### Films with (10-10) faces and their calculated mean nearest-neighbour distance, work function and surface energy

The mean nearest-neighbour distance, work function and surface energy given below for 13 films with (10-10) faces come from calculations with PBEsol in VASP.

```
crystal	crystal structure	film	mean nearest-neighbour distance (Å)	work function (eV)	surface energy (J/m²)
Cd(10-10)	hcp	10.2 Å	2.9333	4.26	0.5
PtTe2(10-10)	CdI2 type	7.0 Å	2.6346	4.89	0.5
LiMg2(10-10)	P-3m1	10.9 Å	3.0482	3.55	0.7
Mg(10-10)	hcp	11.0 Å	3.1040	3.66	0.7
CuAuSn2(10-10)	P-3m1	11.0 Å	2.6442	4.39	0.8
Al(10-10)	hcp	14.8 Å	2.8262	4.28	1.0
Hf3Sb2S3(10-10)	P-62m	18.8 Å	2.5457	4.41	1.3
AlNi(10-10)	R-3m	6.2 Å	2.4080	4.38	1.6
Cu5Pt(10-10)	P-3m1	9.1 Å	2.4772	4.79	1.8
HfAlNi(10-10)	P-62m	5.9 Å	2.5025	3.97	2.5
Ti2CO(10-10)	R-3m	3.5 Å	1.9728	3.12	2.6
TaNb2C3(10-10)	P-3m1	5.4 Å	2.0460	4.07	3.5
Hf2TaC3(10-10)	P-3m1	8.3 Å	2.1426	3.81	3.9
```

As a rule, though not in every case, the crystals with a larger mean nearest-neighbour distance are those with a lower surface energy. LiMg2(10-10) and PtTe2(10-10) go against this tendency: with a mean nearest-neighbour distance of 3.0482 Å, LiMg2(10-10) exceeds PtTe2(10-10) (2.6346 Å) in this respect, yet its surface energy, 0.7 J/m², is higher than that of PtTe2(10-10), 0.5 J/m². The mean surface energy is 3.3 J/m² among the 3 crystals that contain carbon and 1.1 J/m² among those that do not.